The table below lists the minimum optical phonon frequency, maximum zone-centre phonon frequency without LO shift, longitudinal speed of sound and shear modulus of 14 crystals that contain germanium, calculated with SevenNet-l3i5 in SevenNet 0.13.0.

| crystal | structure | min. optical phonon at Γ (cm⁻¹) | max. phonon at Γ, no LO shift (cm⁻¹) | longitudinal speed of sound (km/s) | shear modulus (GPa) |
|---|---|---|---|---|---|
| Zn2GeSnO6 | R3 | 108 | 657.8 | 6.67 | 79.1 |
| TiCo6SiGe5 | P6mm | -54 | 343.8 | 5.83 | 69.7 |
| HfGeSn2O8 | Pm | 37 | 754.4 | 5.75 | 42.7 |
| Sr2TiGeO6 | Fm-3m | 56 | 776.5 | 7.41 | 100.8 |
| Hf2SiGeO8 | C2/m | 81 | 778.5 | 7.10 | 118.1 |
| TiGeO3 | cubic perovskite | -283 | 556.0 | 8.07 | 83.6 |
| Hf2SiGeO8 | Cmm2 | 109 | 823.8 | 6.98 | 116.2 |
| ZrGe2S2O4 | P1 | 75 | 787.7 | 4.18 | 21.4 |
| MgGeO2 | R-3m | -79 | 506.1 | 7.51 | 57.3 |
| HfGeO4 | I4_1md | 89 | 808.1 | 6.50 | 96.0 |
| SiGePb2O8 | Cmm2 | 75 | 709.6 | 5.31 | 63.2 |
| Si7Ge3Pb2 | Cm | 35 | 460.6 | 4.15 | 19.7 |
| LaRu3SiGe | P6_3/mmc | -54 | 403.7 | 5.44 | 53.3 |
| CoNi3Si3Ge | Pm | 135 | 374.5 | 5.93 | 43.3 |

Across the table, the shear modulus is usually higher where the longitudinal speed of sound is higher. Compared with HfGeO4, MgGeO2 has a higher longitudinal speed of sound (7.51 km/s versus 6.50 km/s) but a lower shear modulus (57.3 GPa versus 96.0 GPa), contrary to the general pattern. A mean shear modulus of 93.2 GPa is found for the 4 crystals that contain hafnium, against 59.1 GPa for all others in the table. By convention, imaginary phonon frequencies are listed in the table as negative numbers. A structure with such a frequency is not stable in this form.